**Calculated shear modulus and maximum zone-centre phonon frequency without LO shift of crystals that contain ruthenium**

Listed below are 14 crystals that contain ruthenium with their shear modulus and maximum zone-centre phonon frequency without LO shift, calculated in SevenNet 0.13.0 at the SevenNet-l3i5 level. The mean atomic mass is taken from the formula, not calculated.

```
crystal               shear modulus (GPa)  mean atomic mass (u)  max. phonon at Γ, no LO shift (cm⁻¹)
Ru2P (P-62m)                        28.73                  77.7                                 452.4
TiNb3Ru4 (Cmmm)                     30.78                  91.4                                 208.2
MnRu5Sn6 (C2/m)                     35.90                 106.0                                 233.4
PtRuSiGe (Pm)                       41.88                  99.2                                 373.8
HfNiRuSi2 (Cccm)                    44.04                  78.9                                 488.0
TiCo3Ru3Mo (Pm)                     54.32                  78.0                                 264.5
PdRu3Si2Ge2 (Pm)                    56.47                  76.4                                 368.4
Al8CoCuRh2Ru4 (Cmmm)                60.67                  59.3                                 374.7
BaSrRu2O6 (Amm2)                    61.82                  52.3                                 548.8
Al6NiRh2Ru3 (Immm)                  65.14                  60.8                                 349.6
TiRuCN (P4/mmm)                     65.65                  43.7                                 550.6
RhRu3 (Pmmn)                        74.48                 101.5                                 230.2
Ir2RuWO8 (Pmmm)                     80.80                  66.4                                 731.8
NiCuIrRu (P4mm)                     81.71                 103.9                                 314.4
```

Ordering the crystals by shear modulus gives no recognisable order in the mean atomic mass. The shear modulus ranges from 28.73 GPa for Ru2P to 81.71 GPa for NiCuIrRu. For Ir2RuWO8 and NiCuIrRu, the shear modulus nearly coincides (80.80 GPa, 81.71 GPa), while the mean atomic mass separates them (66.4 u, 103.9 u).